## Density, lattice thermal conductivity at 300 K, mean nearest-neighbour distance and minimum optical phonon frequency of crystals that contain gallium

In this table, 6 crystals that contain gallium appear with their density, lattice thermal conductivity at 300 K, mean nearest-neighbour distance and minimum optical phonon frequency. None of the numbers were measured. All were calculated with PET-OMAD-S in UPET 0.3.1.

```
crystal	density (g/cm³)	lattice thermal conductivity at 300 K (W/(m K))	mean nearest-neighbour distance (Å)	min. optical phonon at Γ (cm⁻¹)
AlGa2In2Sb5 (R3m)	5.4	9	2.686	26.97
GaAgTe2 (I-42d)	6.0	2	2.666	31.77
Ga3SbP2 (P3m1)	4.8	17	2.395	50.42
Ga3AsP2 (P3m1)	4.6	33	2.367	59.22
Ga2Ru (Fddd)	9.6	6	2.551	73.08
GaF3 (R-3c)	4.4	9	1.899	129.54
```

At the top end of the minimum optical phonon frequency range stands GaF3 with 129.54 cm⁻¹. The bottom end is AlGa2In2Sb5 with 26.97 cm⁻¹. A higher minimum optical phonon frequency usually comes with a smaller mean nearest-neighbour distance in this table, with some exceptions. For Ga2Ru and Ga3SbP2 the tendency is reversed: minimum optical phonon frequency 73.08 cm⁻¹ against 50.42 cm⁻¹, mean nearest-neighbour distance 2.551 Å against 2.395 Å, so Ga2Ru has the higher minimum optical phonon frequency but the larger mean nearest-neighbour distance.